### Calculated minimum direct gaps of crystals that contain zinc

With GLLB-SC in GPAW 26.7.0, the minimum direct gaps were calculated for 10 crystals that contain zinc. The table collects the results. Before these calculations, the crystal structures had been relaxed with PBEsol. The mean atomic mass is not a result of the calculations. It follows directly from the chemical formula.

| crystal | structure | mean atomic mass (u) | minimum direct gap (eV) |
|---|---|---|---|
| ZnCdTe2 | R3m | 108.25 | 1.4 |
| ZnIn2Se4 | I-4 | 87.27 | 2.0 |
| ZnCd2SeS2 | I-4m2 | 72.22 | 2.2 |
| ZnPbSe2 | R3m | 107.63 | 2.2 |
| ZnAl4SnO8 | C2/m | 30.00 | 2.3 |
| ZrZnCu2S4 | I-42m | 51.49 | 2.4 |
| ZnCd5S6 | R3 | 68.32 | 2.6 |
| CdZnS2 | P6_3mc | 60.48 | 2.7 |
| MgZn3O4 | I-42m | 35.56 | 3.3 |
| MgZnSe2 | P-4m2 | 61.91 | 3.3 |

ZnCdTe2 and ZnPbSe2 have nearly the same mean atomic mass (108.25 u and 107.63 u) but clearly different minimum direct gap: 1.4 eV against 2.2 eV. As a tendency, minimum direct gap drops as mean atomic mass grows. Entries with a higher mean atomic mass generally show a smaller minimum direct gap. Not every pair follows this. MgZnSe2 has a higher mean atomic mass than ZnAl4SnO8, 61.91 u against 30.00 u, yet its minimum direct gap is larger: 3.3 eV against 2.3 eV.